**Calculated volume per atom, minimum direct gap and density for crystals of two elements**

We run LDA calculations in VASP 6.6.1 on 17 crystals of two elements and collect their volume per atom, minimum direct gap and density in the table below. The formula alone fixes the mean atomic mass, so that column needs no calculation.

| crystal | structure | volume per atom (Å³) | minimum direct gap (eV) | density (g/cm³) | mean atomic mass (u) |
|---|---|---|---|---|---|
| B6P | R-3m | 8.52 | 2.47 | 2.670 | 13.69 |
| CO2 | C2 | 8.99 | 7.63 | 2.710 | 14.67 |
| P3N5 | Imm2 | 9.10 | 3.14 | 3.717 | 20.37 |
| Ge3N4 | Fd-3m | 9.76 | 2.17 | 6.658 | 39.13 |
| SiC | wurtzite | 10.22 | 3.91 | 3.257 | 20.05 |
| TiO2 | I4_1/amd | 11.08 | 2.40 | 3.991 | 26.62 |
| MgC2 | rutile | 12.19 | 2.64 | 2.195 | 16.11 |
| HgH2 | rutile | 13.41 | 2.15 | 8.361 | 67.54 |
| SiO2 | P6_422 | 13.62 | 5.63 | 2.441 | 20.03 |
| Al2S3 | R-3c | 16.79 | 2.66 | 2.970 | 30.03 |
| InO | I4/mmm | 17.62 | 0.69 | 6.164 | 65.41 |
| Nb2O5 | I4/mmm | 18.47 | 0.96 | 3.414 | 37.97 |
| SrO | P6_3/mmc | 19.37 | 2.60 | 4.442 | 51.81 |
| SiGe2 | P3m1 | 21.58 | 0.68 | 4.447 | 57.78 |
| SnS2 | I-42d | 25.14 | 1.45 | 4.026 | 60.94 |
| MgTe | P6_3/mmc | 30.49 | 0.55 | 4.136 | 75.95 |
| Bi2Te3 | R3m | 33.28 | 0.17 | 7.992 | 160.15 |

The table shows a clear tendency. Crystals whose volume per atom is larger mostly have a mean atomic mass that is higher too. One exception shows up with SiO2 and Ge3N4: SiO2 has the larger volume per atom (13.62 Å³ against 9.76 Å³), and still its mean atomic mass is lower, 20.03 u against 39.13 u. The volume per atom runs from 8.52 Å³ for B6P up to 33.28 Å³ for Bi2Te3.